Comparison of entropy at 298 K, linear thermal expansion coefficient at 300 K, bulk modulus and density across crystals of three elements

This table collects the entropy at 298 K, linear thermal expansion coefficient at 300 K, bulk modulus and density of 7 crystals of three elements. The values come from PBEsol calculations carried out in VASP 6.6.1.

| crystal | structure | entropy at 298 K (J/(K·mol of atoms)) | linear thermal expansion at 300 K (×10⁻⁶/K) | bulk modulus (GPa) | density (g/cm³) |
|---|---|---|---|---|---|
| K4CdAs2 | R-3m | 46.6 | 27.02 | 16.0 | 2.65 |
| KCuTe | P6_3/mmc | 43.1 | 22.64 | 33.2 | 4.56 |
| LiScAl6 | Fm-3m | 24.3 | 14.83 | 79.7 | 2.68 |
| LaPbS2 | P4/mmm | 41.3 | 14.75 | 69.8 | 6.74 |
| LiGaSi | half-Heusler | 24.7 | 13.93 | 64.5 | 3.54 |
| ScAlCu2 | Heusler | 31.7 | 13.79 | 118.2 | 5.73 |
| Nb6SnSb | Pm-3 | 33.2 | 7.05 | 183.1 | 9.18 |

The highest density in the table belongs to Nb6SnSb (9.18 g/cm³), the lowest to K4CdAs2 (2.65 g/cm³). Where the linear thermal expansion coefficient at 300 K is larger, the density is mostly lower.

An exception is KCuTe. With a larger linear thermal expansion coefficient at 300 K than LiScAl6 (22.64 ×10⁻⁶/K and 14.83 ×10⁻⁶/K), it has the higher density (4.56 g/cm³ and 2.68 g/cm³). With almost equal linear thermal expansion coefficients at 300 K, 14.83 ×10⁻⁶/K for LiScAl6 and 14.75 ×10⁻⁶/K for LaPbS2, the two crystals still differ markedly in density: 2.68 g/cm³ against 6.74 g/cm³.